### Mean nearest-neighbour distance, elastic constant C12, density and Young's modulus, calculated for crystals of two elements

The table lists the mean nearest-neighbour distance, elastic constant C12, density and Young's modulus of 11 crystals of two elements, calculated with SevenNet-0 in SevenNet.

```
crystal               mean nearest-neighbour distance (Å)  C12 (GPa)  density (g/cm³)  Young's modulus (GPa)
TaPt4 (I4/m)                                       2.8023        228             20.0                  115.4
Ge3C5 (P-43m)                                      1.7564        214              5.6                  321.1
Ta8C5 (R-3m)                                       2.2048        200             14.6                  252.5
CuRh (WC type)                                     2.6504        195             10.3                  153.5
Co5Pd (R32)                                        2.4955        163              9.4                  132.1
Ni3Sn (Cu3Au type)                                 2.6358        145              9.5                  144.6
Fe2Ni (antifluorite)                               2.3493        116              7.1                   60.2
ScCu (CsCl type)                                   2.8190         84              5.2                   58.0
Si3Sn (R3m)                                        2.4123         47              3.6                   68.2
CdSe (zinc blende)                                 2.6899         40              5.3                   35.3
SnO2 (P3_221)                                      1.9700         15              4.7                   20.9
```

On the whole, the Young's modulus rises with the elastic constant C12. TaPt4 and CuRh run against this: TaPt4 has the higher elastic constant C12 (228 GPa against 195 GPa), yet its Young's modulus is lower, 115.4 GPa against 153.5 GPa. Of all the entries, TaPt4 has the highest elastic constant C12, at 228 GPa. The lowest elastic constant C12, 15 GPa, is found for SnO2. Crystals that contain tin (3 in the table) average 69 GPa in elastic constant C12, and the rest 155 GPa.